Calculated formation energy, bulk modulus and shear modulus of crystals that contain carbon

The formation energy, bulk modulus and shear modulus shown below were not measured but calculated, with MACE-MPA-0 in MACE 0.3.16, for 9 crystals that contain carbon.

```
crystal            formation energy (eV/atom)  bulk modulus (GPa)  shear modulus (GPa)
Si4Sn5C3 (Cm)                          0.4031                71.7                   24
Si14GeC (Pm)                           0.1073                78.1                   45
TaWC2 (P4/mmm)                        −0.1986               396.1                  160
TiAl2W3C2 (P-6m2)                     −0.2453               202.2                  107
TaC (NiAs type)                       −0.3507               352.7                  162
Hf2Ta3V2C7 (R3m)                      −0.6783               316.4                  206
HfTa2C3 (Immm)                        −0.8159               351.1                  231
Ti4CN3 (C2/m)                         −1.5903               271.4                  193
Hf4Ti4CN7 (Amm2)                      −1.7010               262.7                  151
```

Of all the crystals listed, HfTa2C3 has the highest shear modulus (231 GPa) and Si4Sn5C3 the lowest (24 GPa). The shear modulus and the bulk modulus generally go up together here: where the shear modulus is higher, the bulk modulus is usually higher too. Not every pair follows the trend, however. Hf2Ta3V2C7 has a higher shear modulus than TaWC2, with 206 GPa compared with 160 GPa, but its bulk modulus of 316.4 GPa is lower than the 396.1 GPa of TaWC2. If we separate the crystals that contain tantalum from the others, we find a mean shear modulus of 190 GPa for these 4 and 104 GPa for the remaining ones.